Computed values of density of states near the Fermi level and formation energy for crystals that contain tungsten

Listed below are 17 crystals that contain tungsten with their density of states near the Fermi level and formation energy, as computed with PBE in GPAW 26.7.0. The mean atomic mass is not a result of the calculations. It follows from the chemical formula.

```
crystal     structure  DOS within 0.2 eV of the Fermi level (states/eV per atom)  mean atomic mass (u)  formation energy (eV/atom)
WPb2           P6_422                                                      0.677                199.41                      1.0620
ReW4             C2/m                                                      0.714                184.31                      0.0468
W4Mo             C2/m                                                      0.490                166.26                      0.0002
NaW7            P-4m2                                                      0.640                163.73                      0.6343
TiW4             R-3m                                                      0.460                156.65                     −0.0916
NiIrW2           Pmm2                                                      0.681                154.65                     −0.1326
TiIn6W           C2/m                                                      0.571                115.08                      0.2479
PdWGe2           P2_1                                                      0.330                108.88                     −0.0777
Hf3WSi4          Pmm2                                                      0.520                103.96                     −0.2823
WC            WC type                                                      0.144                 97.93                     −0.2203
TaWC2           P-6m2                                                      0.391                 97.20                     −0.1797
Co3W3Si2Ge      P-62m                                                      0.971                 95.24                     −0.1891
Tl2WCl6         Fm-3m                                                      1.208                 89.48                     −0.9315
HfWS4             I-4                                                      1.040                 81.76                     −0.5679
NbWSi2Ge2        P4mm                                                      0.272                 79.70                     −0.2404
TiAlCoW          Pmmm                                                      1.068                 79.41                     −0.1365
K2NaWF6         Fm-3m                                                      1.641                 39.90                     −2.3428
```

The highest and lowest values of the formation energy are those of WPb2 (1.0620 eV/atom) and K2NaWF6 (−2.3428 eV/atom). Where the formation energy is higher, the mean atomic mass is mostly higher too. TiAlCoW departs from this tendency: its formation energy is higher than that of Hf3WSi4 (−0.1365 eV/atom against −0.2823 eV/atom), yet its mean atomic mass is lower (79.41 u against 103.96 u).